### Mean nearest-neighbour distance and bulk modulus for a set of crystals of space group Pmmn

Below are 6 crystals of space group Pmmn with their mean nearest-neighbour distance and bulk modulus. I computed every value in the unnamed plane-wave code at the PBE level.

\begin{tabular}{lrr}
\hline
crystal & mean nearest-neighbour distance (Å) & bulk modulus (GPa) \\
\hline
WSiGe & 2.6417 & 193 \\
MgCo2O4 & 1.9268 & 157 \\
HfTiN2 & 2.1710 & 257 \\
NiSi & 2.3542 & 170 \\
ZrHfN2 & 2.2763 & 252 \\
HfVN2 & 2.1456 & 275 \\
\hline
\end{tabular}

Of all the crystals here, HfVN2 has the highest bulk modulus (275 GPa) and MgCo2O4 the lowest bulk modulus (157 GPa). In this table I see no clear relation between the mean nearest-neighbour distance and the bulk modulus. The 3 crystals that contain nitrogen have a mean bulk modulus of 261 GPa, the others one of 173 GPa.